Computed mean nearest-neighbour distance and electron affinity: sheets that contain sulfur

In this example we computed the mean nearest-neighbour distance and electron affinity of 13 sheets that contain sulfur. Every calculation used PBE and was run in VASP 6.6.1.

```json
[
  {"crystal": "Au2SO4", "mean nearest-neighbour distance (Å)": 1.6584, "electron affinity (eV)": 4.205},
  {"crystal": "BiPS3", "mean nearest-neighbour distance (Å)": 2.3465, "electron affinity (eV)": 5.290},
  {"crystal": "ZrPtS4", "mean nearest-neighbour distance (Å)": 2.4583, "electron affinity (eV)": 5.223},
  {"crystal": "GeSnS2", "mean nearest-neighbour distance (Å)": 2.4714, "electron affinity (eV)": 3.129},
  {"crystal": "PtSn2Se2S4", "mean nearest-neighbour distance (Å)": 2.5015, "electron affinity (eV)": 4.803},
  {"crystal": "TiSnTeSe2S", "mean nearest-neighbour distance (Å)": 2.5722, "electron affinity (eV)": 5.524},
  {"crystal": "Zr2Hf2Se5S3", "mean nearest-neighbour distance (Å)": 2.6056, "electron affinity (eV)": 5.114},
  {"crystal": "Hf4TeSe4S3", "mean nearest-neighbour distance (Å)": 2.6146, "electron affinity (eV)": 4.974},
  {"crystal": "Hf2Se3S", "mean nearest-neighbour distance (Å)": 2.6154, "electron affinity (eV)": 5.008},
  {"crystal": "In3Se2S", "mean nearest-neighbour distance (Å)": 2.6272, "electron affinity (eV)": 4.566},
  {"crystal": "Sn3TeSe3S2", "mean nearest-neighbour distance (Å)": 2.6890, "electron affinity (eV)": 5.298},
  {"crystal": "Sn4TeSeS2", "mean nearest-neighbour distance (Å)": 2.6946, "electron affinity (eV)": 3.476},
  {"crystal": "Sb4Te2Se3S", "mean nearest-neighbour distance (Å)": 2.8723, "electron affinity (eV)": 4.712}
]
```

Looking down the mean nearest-neighbour distance column, we found the largest value for Sb4Te2Se3S (2.8723 Å) and the smallest for Au2SO4 (1.6584 Å). Sorting the crystals by mean nearest-neighbour distance did not put the electron affinity in any clear order. Two crystals with nearly equal mean nearest-neighbour distance were Sn3TeSe3S2 and Sn4TeSeS2 (2.6890 Å and 2.6946 Å). Even so, the electron affinity of Sn3TeSe3S2 was 5.298 eV and that of Sn4TeSeS2 was 3.476 eV.